Elastic constant C33, elastic constant C44 and elastic constant C13 of crystals of space group P4/mmm

I ran BEEF-vdW calculations in VASP for 8 crystals of space group P4/mmm, and the table collects their elastic constant C33, elastic constant C44 and elastic constant C13.

```json
[
  {"crystal": "TaRh", "C33 (GPa)": 375.1, "C44 (GPa)": 111.16, "C13 (GPa)": 171.8},
  {"crystal": "TaPt", "C33 (GPa)": 405.8, "C44 (GPa)": 148.34, "C13 (GPa)": 166.5},
  {"crystal": "Ti3Pd5", "C33 (GPa)": 225.9, "C44 (GPa)": 57.93, "C13 (GPa)": 112.5},
  {"crystal": "Hf3Pd5", "C33 (GPa)": 238.6, "C44 (GPa)": 52.88, "C13 (GPa)": 108.3},
  {"crystal": "NbAl", "C33 (GPa)": 207.8, "C44 (GPa)": 107.08, "C13 (GPa)": 106.3},
  {"crystal": "Y2Sc2O", "C33 (GPa)": 142.9, "C44 (GPa)": 57.17, "C13 (GPa)": 58.9},
  {"crystal": "In2Rh", "C33 (GPa)": 173.1, "C44 (GPa)": 32.29, "C13 (GPa)": 58.6},
  {"crystal": "In2Co", "C33 (GPa)": 182.3, "C44 (GPa)": 32.17, "C13 (GPa)": 48.5}
]
```

Elastic constant C33 ranges from 142.9 GPa for Y2Sc2O up to 405.8 GPa for TaPt. On the whole, elastic constant C33 rises with elastic constant C13 in this table, with some exceptions. Y2Sc2O does not fit the trend. Compared with In2Co, its elastic constant C13 is higher (58.9 GPa against 48.5 GPa), while its elastic constant C33 is lower (142.9 GPa against 182.3 GPa).